# Calculated minimum direct gaps of crystals of space group P4mm

For 15 crystals of space group P4mm, the minimum direct gaps were calculated with PBE using SIESTA. The results are given in the table below. The mean atomic mass was not calculated but followed directly from the formula of each crystal.

```
crystal    mean atomic mass (u)  minimum direct gap (eV)
KNbO3                     36.00                    2.329
SrTiO3                    36.70                    2.343
KScTaAlO6                 38.80                    2.452
K2TaNbO6                  44.80                    2.337
RbNbO3                    45.27                    2.475
BaTiO3                    46.64                    2.311
SrTi2PbO6                 48.65                    2.457
Ba2ZrTiO6                 50.97                    2.034
KLuTaAlO6                 51.80                    2.462
CaZr2PbO6                 52.57                    3.406
Ba2TiSnO6                 53.72                    2.683
Sr2ZrHfO6                 54.09                    3.723
KTaAlBiO6                 55.20                    2.850
SrZr2PbO6                 57.33                    3.340
SrHf2PbO6                 74.78                    3.284
```

Of the crystals in the table, Sr2ZrHfO6 had the largest minimum direct gap (3.723 eV) and Ba2ZrTiO6 the smallest minimum direct gap (2.034 eV). In most cases, a higher mean atomic mass was accompanied by a larger minimum direct gap. For Ba2ZrTiO6 and KScTaAlO6, the relation was reversed: Ba2ZrTiO6 had the higher mean atomic mass (50.97 u, compared with 38.80 u), yet its minimum direct gap (2.034 eV) was smaller than that of KScTaAlO6 (2.452 eV). Averaged over the 4 crystals that contain zirconium, the minimum direct gap was 3.126 eV, whereas the average over the rest was 2.544 eV. With 53.72 u and 54.09 u, Ba2TiSnO6 and Sr2ZrHfO6 hardly differed in mean atomic mass. Their minimum direct gap, however, was 2.683 eV and 3.723 eV.